Calculated values of the lattice parameter a and minimum optical phonon frequency for 6 crystals of space group P-43m are summarized below. The calculations used SG4 as implemented in VASP 6.6.1.

```
crystal,a (Å),min. optical phonon at Γ (cm⁻¹)
Ga3InP4,5.54,75.99
Ga3InAs4,5.76,53.15
Ga3InSb4,6.21,38.70
ZnHg3Te4,6.40,16.74
MgHg3Te4,6.49,16.52
Hg3PbTe4,6.70,11.05
```

Of all entries, Ga3InP4 shows the highest minimum optical phonon frequency and Hg3PbTe4 the lowest, at 75.99 cm⁻¹ and 11.05 cm⁻¹ respectively. The ranking by minimum optical phonon frequency is the exact reverse of the ranking by lattice parameter a.